The following table presents the maximum atomic spin moment and formation energy of 8 crystals that contain manganese, as calculated with r2SCAN using the unnamed plane-wave code.

```
crystal       structure  max. spin moment of an atom (μB)  formation energy (eV/atom)
Mn3AlNi4          Im-3m                             3.766                     −0.3835
Mn2AlAgO4         I-42m                             4.232                     −1.9610
La2MnZnO6           R-3                             2.626                     −2.9017
MnAlCu2         Heusler                             3.863                     −0.2369
MnAlCdAgO4          I-4                             4.184                     −1.8028
MnPt6O8           Fm-3m                             2.791                      0.0013
Mn3Cd2Re3Ge4       Cmmm                             3.606                      0.1576
MnCuO2           I4_122                             3.227                     −1.2851
```

The values given here reveal no systematic dependence of the formation energy on the maximum atomic spin moment. On average, the formation energy is −1.5899 eV/atom for the 5 crystals that contain oxygen and −0.1543 eV/atom for the others. The values of the formation energy span the interval between −2.9017 eV/atom, found for La2MnZnO6, and 0.1576 eV/atom, found for Mn3Cd2Re3Ge4.